**Calculated band gap and electron affinity for films that contain caesium**

For 6 films that contain caesium we calculated band gap and electron affinity with PBEsol+D3(BJ), using GPAW, and collected the results in the table. Structural relaxation was done beforehand, with r2SCAN.

```
crystal          crystal structure    film  band gap (eV)  electron affinity (eV)
CsKF2(110)                  P4/mmm  11.4 Å           4.55                    0.72
Cs3BrCl2(10-10)              P-3m1   8.6 Å           3.43                    1.68
Cs3HF2(001)                   Immm  12.8 Å           2.52                    0.67
CsBaI3(010)                   Pnma  10.5 Å           3.58                    2.24
Cs2O(11-20)                   R-3m  18.6 Å           0.85                    1.38
Cs2SnCl6(111)                Fm-3m  18.6 Å           2.75                    4.02
```

The largest band gap in the table belongs to CsKF2(110), at 4.55 eV. At the other end is Cs2O(11-20), with 0.85 eV. We see no clear relation between the electron affinity and the band gap here.